For 10 crystals of three elements, density and net spin moment per atom were computed at the PBE level using VASP and are summarized in the table.

```
crystal            density (g/cm³)  net moment per atom (μB)
EuAlGa3 (I4mm)               6.163                       1.4
MnGaNi2 (Heusler)            8.215                       1.0
LiMn2Te4 (spinel)            5.552                       1.0
LaFeO3 (Pnma)                6.800                       0.7
MnNiH4 (Cmmm)                4.724                       0.6
TiCrN2 (P6_3/mmc)            5.742                       0.5
LiCo6Bi4 (P-6m2)            10.167                       0.4
Ca2V2O5 (Pbam)               4.050                       0.4
Ga2NiSe4 (I-42m)             5.019                       0.3
TiAl3Co4 (Im-3m)             6.325                       0.1
```

No clear relation between density and net spin moment per atom is apparent in this set.